We report here the effective electron masses of 15 crystals that contain sulfur, as calculated at the LAK level in VASP. Structural relaxation had been performed separately, using PBEsol, before the properties were calculated. The mean atomic mass given in the table is derived from the composition alone and is not a result of the calculations.

```
crystal      structure  mean atomic mass (u)  electron mass (mₑ)
LiCrS2            C2/m                    31               0.770
Mg4TeSeS2         Imma                    46               0.293
AlGaCdS4           I-4                    48               0.287
Rb2Ni3S4          Fmmm                    53               1.076
Ag3PS4          Pmn2_1                    60               0.275
Ta3VS10             Pm                    65               1.958
Mg3CdTe2SeS       Pmm2                    69               0.251
LiLu4AlS8        F-43m                    71               0.436
LiLu4GaS8        F-43m                    74               0.336
Zn3Cd3Se5S        P3m1                    80               0.151
Au3PS4          Pmn2_1                    94               0.506
Cd4Te2SeS         Pmm2                   102               0.126
Hf2Se3S             C2                   104               1.104
Au3AsS3            R3c                   109               0.335
Cs2Pt3Se2S2       Fmm2                   119               0.927
```

Of the crystals considered, Ta3VS10 has the largest effective electron mass, at 1.958 mₑ, whereas Cd4Te2SeS, at 0.126 mₑ, has the smallest. The mean atomic mass gives no useful indication of the effective electron mass for the crystals listed here. The mean effective electron mass is 0.204 mₑ for the 4 crystals that contain cadmium and 0.729 mₑ for those that do not. A similar mean atomic mass does not imply a similar effective electron mass: Cd4Te2SeS and Hf2Se3S, at 102 u and 104 u, have effective electron masses of 0.126 mₑ and 1.104 mₑ respectively. Whether all of these crystals can be prepared is not something the present calculations can decide, and several exist only on paper.